**Table of shear modulus, volume per atom and longitudinal speed of sound for crystals that contain tungsten**

6 crystals that contain tungsten were calculated with MACE-MPA-0 in MACE. The table gives their shear modulus, volume per atom and longitudinal speed of sound.

\begin{tabular}{lrrrr}
\hline
crystal & structure & shear modulus (GPa) & volume per atom (Å³) & longitudinal speed of sound (km/s) \\
\hline
WMoN2 & Pmm2 & 210 & 9.86 & 7.5 \\
Hf2WMoSi8 & C222 & 108 & 14.83 & 6.4 \\
PdWMoSi3 & Amm2 & 76 & 14.01 & 5.8 \\
WSnO5 & Pmn2\_1 & 60 & 14.52 & 6.1 \\
WSiGe & Fmm2 & 157 & 14.37 & 6.3 \\
FeNiW4B4 & C2/m & 192 & 10.43 & 6.6 \\
\hline
\end{tabular}

Crystals with a larger volume per atom mostly have a lower shear modulus. The trend breaks for Hf2WMoSi8 and PdWMoSi3. Although the volume per atom of Hf2WMoSi8 is larger, at 14.83 Å³ against 14.01 Å³, its shear modulus of 108 GPa is higher than the 76 GPa of PdWMoSi3. The volume per atom ranges from 9.86 Å³ for WMoN2 to 14.83 Å³ for Hf2WMoSi8. For the remaining entries the mean volume per atom is 11.60 Å³, against 14.40 Å³ for the 3 that contain silicon.